Table of elastic constant C33, bulk modulus and band gap for crystals that contain zinc

PBEsol calculations in VASP 6.6.1 give the elastic constant C33, bulk modulus and band gap of the 14 crystals that contain zinc listed here.

<table>
<tr><th>crystal</th><th>structure</th><th>C33 (GPa)</th><th>bulk modulus (GPa)</th><th>band gap (eV)</th></tr>
<tr><td>Zn2AgBO4</td><td>I-42m</td><td>164.8</td><td>162.77</td><td>0.382</td></tr>
<tr><td>MgTiZnSnO6</td><td>R3</td><td>222.7</td><td>156.64</td><td>2.739</td></tr>
<tr><td>ZnSnBi2O6</td><td>R3</td><td>127.5</td><td>103.19</td><td>3.018</td></tr>
<tr><td>ZrZn4As2P2</td><td>P4/mmm</td><td>173.2</td><td>84.87</td><td>0.000</td></tr>
<tr><td>Y3Zn2Au</td><td>P4/mmm</td><td>106.5</td><td>73.89</td><td>0.000</td></tr>
<tr><td>ZnS</td><td>P4_2/mnm</td><td>138.5</td><td>71.65</td><td>2.237</td></tr>
<tr><td>Zn2SeS</td><td>R3m</td><td>129.6</td><td>71.38</td><td>1.432</td></tr>
<tr><td>ZnCS3</td><td>R-3c</td><td>78.1</td><td>65.97</td><td>0.464</td></tr>
<tr><td>Zn3TeSe2</td><td>I-4m2</td><td>80.4</td><td>59.40</td><td>0.987</td></tr>
<tr><td>MgZnSe2</td><td>P6_3mc</td><td>98.8</td><td>55.21</td><td>1.560</td></tr>
<tr><td>Zn4Te3Se</td><td>P3m1</td><td>105.7</td><td>52.77</td><td>0.609</td></tr>
<tr><td>Y3Mg2Zn</td><td>P-3m1</td><td>104.5</td><td>48.98</td><td>0.000</td></tr>
<tr><td>ZnBeCdTe3</td><td>P3m1</td><td>99.1</td><td>48.67</td><td>1.154</td></tr>
<tr><td>ZnAl2Te4</td><td>P-42m</td><td>56.5</td><td>38.04</td><td>1.448</td></tr>
</table>

The elastic constant C33 is highest for MgTiZnSnO6 and lowest for ZnAl2Te4, at 222.7 GPa and 56.5 GPa. Elastic constant C33 and bulk modulus tend to rise together, with a higher elastic constant C33 mostly paired with a higher bulk modulus. One exception is Y3Mg2Zn. Its elastic constant C33 is higher than that of ZnCS3, 104.5 GPa against 78.1 GPa, but its bulk modulus is lower, 48.98 GPa against 65.97 GPa. ZnS and ZnSnBi2O6 also run against the tendency, since the elastic constant C33 is higher for ZnS (138.5 GPa against 127.5 GPa) but the bulk modulus of ZnS (71.65 GPa) is lower than that of ZnSnBi2O6 (103.19 GPa). Measured band gaps are usually larger than those from PBEsol.